### Computed data for point defects in crystals that contain platinum: outward shift of the neighbours, maximum shift of a host atom, defect formation energy and density of states near the Fermi level

Listed below are the outward shift of the neighbours, maximum shift of a host atom, defect formation energy and density of states near the Fermi level of 17 point defects in crystals that contain platinum. All values were calculated with r2SCAN in the unnamed plane-wave code.

\begin{tabular}{lrrrrrr}
\hline
crystal & crystal structure & defect & mean outward shift of neighbours (Å) & max. shift of a host atom (Å) & defect formation energy (eV) & DOS within 0.4 eV of the Fermi level (states/eV per atom) \\
\hline
Be12Pt & I4/mmm & Be vacancy (site 1 of 3), cell of 51 atoms & -0.01 & 0.314 & 0.067 & 0.14 \\
ThPt2Si2 & P4/nmm & Th-on-Pt antisite (4-fold site), cell of 30 atoms & 0.30 & 0.311 & 4.242 & 0.34 \\
Ni2Pt2SiGe3 & Pm & Pt vacancy (next to 4 Ge, 4 Ni and 2 Si), cell of 31 atoms & -0.11 & 0.300 & 1.781 & 0.31 \\
Ga3Pt2 & P-3m1 & Ga vacancy (11-fold site), cell of 29 atoms & -0.07 & 0.247 & 0.205 & 0.24 \\
Pd5PtSi2Ge & Pm & Ge-on-Pd antisite (site 5 of 5), cell of 27 atoms & 0.04 & 0.234 & 2.325 & 0.24 \\
Pd5PtSi3 & Amm2 & Pd vacancy (site 1 of 3), cell of 35 atoms & -0.06 & 0.220 & 1.526 & 0.22 \\
Ti2NiPtSi2 & Pmn2\_1 & Pt vacancy, cell of 23 atoms & -0.06 & 0.218 & 3.094 & 0.53 \\
Pd2PtIrSi4 & Pm & Ir vacancy, cell of 31 atoms & -0.07 & 0.189 & 2.594 & 0.21 \\
Pt3IrSi4 & Pm & Si vacancy (site 4 of 4), cell of 31 atoms & -0.01 & 0.172 & 1.687 & 0.22 \\
Tl2Pt & I4/mcm & Tl-on-Pt antisite, cell of 24 atoms & 0.11 & 0.144 & 1.096 & 0.44 \\
PdPtSiGe & Pmc2\_1 & Ge vacancy, cell of 31 atoms & -0.04 & 0.130 & 0.665 & 0.24 \\
Ti2Al2Cu2PtIr & P-4m2 & Cu vacancy (site 1 of 2), cell of 31 atoms & -0.06 & 0.121 & 0.178 & 0.55 \\
Fe7Pt & Im-3m & Fe vacancy (next to 8 Fe), cell of 31 atoms & -0.09 & 0.088 & 1.720 & 0.51 \\
Nb2PtIrMo4 & Pm & Mo-on-Nb antisite (site 2 of 2), cell of 32 atoms & -0.02 & 0.087 & 0.551 & 0.97 \\
La3Pt3Bi4 & I-43d & Pt vacancy, cell of 39 atoms & -0.05 & 0.079 & 1.165 & 0.75 \\
PtRh & R-3m & Rh vacancy, cell of 31 atoms & -0.03 & 0.070 & 1.207 & 1.51 \\
NiPtMo & Imm2 & Pt-on-Ni antisite, cell of 27 atoms & 0.03 & 0.050 & -0.269 & 0.63 \\
\hline
\end{tabular}

The Be vacancy in Be12Pt has the largest maximum shift of a host atom in the table (0.314 Å), and the Pt-on-Ni antisite in NiPtMo has the smallest maximum shift of a host atom (0.050 Å). A higher density of states near the Fermi level mostly goes with a smaller maximum shift of a host atom. The Th-on-Pt antisite in ThPt2Si2 runs against this tendency: its density of states near the Fermi level is higher than that of the Ir vacancy in Pd2PtIrSi4 (0.34 states/eV per atom vs. 0.21 states/eV per atom), but its maximum shift of a host atom is larger (0.311 Å vs. 0.189 Å).